### The change in volume per atom, density of states near the Fermi level, maximum atomic spin moment and substitution energy of gallium-doped crystals, as calculated

Listed below are 7 gallium-doped crystals with their change in volume per atom, density of states near the Fermi level, maximum atomic spin moment and substitution energy. All values were calculated with PBEsol in the unnamed plane-wave code.

```
crystal   crystal structure                      defect  change in volume (%)  DOS within 0.4 eV of the Fermi level (states/eV per atom)  max. spin moment of an atom (μB)  substitution energy (eV)
CoNiCu4                R-3m  Ga-doped, cell of 24 atoms                 1.492                                                       1.00                             1.498                      -0.9
Co3NiB2                Cmmm  Ga-doped, cell of 36 atoms                 0.851                                                       0.93                             0.961                       0.1
FeNi3            Cu3Au type  Ga-doped, cell of 32 atoms                 0.924                                                       0.92                             2.881                      -0.4
MnAl                 P4/mmm  Ga-doped, cell of 32 atoms                -0.048                                                       0.59                             2.302                       0.2
Al3CoNi2              P-3m1  Ga-doped, cell of 36 atoms                 0.066                                                       0.58                             0.070                       0.5
Mn3Al10            P6_3/mmc  Ga-doped, cell of 26 atoms                -0.044                                                       0.52                             0.868                       0.2
HfTi2VO8               Cmm2  Ga-doped, cell of 24 atoms                 1.121                                                       0.22                             0.696                       3.5
```

The highest substitution energy in the table is found for Ga-doped HfTi2VO8 (3.5 eV), and the lowest for Ga-doped CoNiCu4 (-0.9 eV). A tendency can be seen for the density of states near the Fermi level to be lower where the substitution energy is higher.

An exception is seen with Ga-doped Co3NiB2 and Ga-doped FeNi3: Ga-doped Co3NiB2 has the higher substitution energy (0.1 eV against -0.4 eV), yet its density of states near the Fermi level (0.93 states/eV per atom) is higher than that of Ga-doped FeNi3 (0.92 states/eV per atom). The 4 crystals that contain nickel have a mean substitution energy of -0.2 eV, and the others one of 1.3 eV.

The energies listed are for neutral defects, where atoms are exchanged with the pure elements.